# Worked example: elastic constant C12, elastic constant C11 and density of crystals that contain calcium

Consider 7 crystals that contain calcium. For each of them, elastic constant C12, elastic constant C11 and density were calculated with SevenNet-l3i5, using SevenNet, and the results are collected in the table.

```json
[
  {"crystal": "Ca3Ag2 (P4/mbm)", "C12 (GPa)": 25, "C11 (GPa)": 48, "density (g/cm³)": 3.8},
  {"crystal": "Na4CaCS (P-6m2)", "C12 (GPa)": 42, "C11 (GPa)": 46, "density (g/cm³)": 1.9},
  {"crystal": "CaAl2C2 (P-3m1)", "C12 (GPa)": 60, "C11 (GPa)": 270, "density (g/cm³)": 3.0},
  {"crystal": "Na2Ca6BiSbO12 (R-3)", "C12 (GPa)": 63, "C11 (GPa)": 121, "density (g/cm³)": 4.4},
  {"crystal": "Ca6SiGeO2 (P4/mmm)", "C12 (GPa)": 45, "C11 (GPa)": 120, "density (g/cm³)": 2.9},
  {"crystal": "Ca2TaAlO6 (P4/mmm)", "C12 (GPa)": 97, "C11 (GPa)": 376, "density (g/cm³)": 5.4},
  {"crystal": "SrCaCu2O4 (P4/mmm)", "C12 (GPa)": 136, "C11 (GPa)": 251, "density (g/cm³)": 5.2}
]
```

Reading down the column, SrCaCu2O4 has the highest elastic constant C12, 136 GPa, and Ca3Ag2 the lowest, 25 GPa. Elastic constant C12 and elastic constant C11 tend to move together here, a higher elastic constant C12 mostly coming with a higher elastic constant C11.

Compare Na4CaCS with Ca3Ag2. With 42 GPa against 25 GPa, Na4CaCS has the higher elastic constant C12, and still its elastic constant C11 is lower: 46 GPa against 48 GPa. If only the 4 crystals that contain oxygen are taken, the mean elastic constant C12 is 85 GPa. Without them it is 42 GPa.